The table below lists 9 films that contain tin with their electron affinity, ionisation energy and minimum direct gap, all of them calculated with RPBE in GPAW. The crystal structures were relaxed beforehand with PBEsol, and these calculations start from those structures.

```json
[
  {"crystal": "SnGeSiC(11-20)", "crystal structure": "P3m1", "film": "7.4 Å", "electron affinity (eV)": 4.140, "ionisation energy (eV)": 4.46, "minimum direct gap (eV)": 0.32},
  {"crystal": "Sn2PbTe2Se(11-20)", "crystal structure": "P3m1", "film": "6.6 Å", "electron affinity (eV)": 3.884, "ionisation energy (eV)": 4.26, "minimum direct gap (eV)": 0.58},
  {"crystal": "Si3Sn(010)", "crystal structure": "Fmm2", "film": "19.2 Å, H-capped", "electron affinity (eV)": 3.631, "ionisation energy (eV)": 4.18, "minimum direct gap (eV)": 0.63},
  {"crystal": "Sn2SeS(100)", "crystal structure": "Pmn2_1", "film": "8.2 Å", "electron affinity (eV)": 3.933, "ionisation energy (eV)": 4.96, "minimum direct gap (eV)": 1.06},
  {"crystal": "Si2Sn(100)", "crystal structure": "I4_1/amd", "film": "4.1 Å, H-capped", "electron affinity (eV)": 3.182, "ionisation energy (eV)": 4.59, "minimum direct gap (eV)": 1.41},
  {"crystal": "GeSnO4(010)", "crystal structure": "Cmmm", "film": "6.6 Å", "electron affinity (eV)": 6.097, "ionisation energy (eV)": 7.53, "minimum direct gap (eV)": 1.45},
  {"crystal": "SnO2(0001)", "crystal structure": "P3_121", "film": "10.4 Å", "electron affinity (eV)": 5.110, "ionisation energy (eV)": 6.97, "minimum direct gap (eV)": 1.87},
  {"crystal": "Si2GeSn(11-20)", "crystal structure": "P3m1", "film": "8.1 Å, H-capped", "electron affinity (eV)": 3.266, "ionisation energy (eV)": 4.69, "minimum direct gap (eV)": 1.89},
  {"crystal": "SnSiO4(100)", "crystal structure": "I-4", "film": "10.5 Å", "electron affinity (eV)": 5.109, "ionisation energy (eV)": 7.82, "minimum direct gap (eV)": 2.72}
]
```

If you run down the column, GeSnO4(010) has the largest electron affinity at 6.097 eV, and Si2Sn(100) has the smallest at 3.182 eV. Looking across the table, a higher ionisation energy tends to come with a larger electron affinity. An exception is Si2Sn(100): its ionisation energy is higher than that of Sn2PbTe2Se(11-20) (4.59 eV against 4.26 eV), yet its electron affinity is smaller (3.182 eV against 3.884 eV). Another exception shows up when you put Si2GeSn(11-20) next to SnGeSiC(11-20). The ionisation energy of Si2GeSn(11-20) is higher, 4.69 eV to 4.46 eV, while its electron affinity is smaller, 3.266 eV to 4.140 eV. If you split the table, the 3 crystals that contain oxygen come to a mean electron affinity of 5.439 eV, and the rest to 3.673 eV.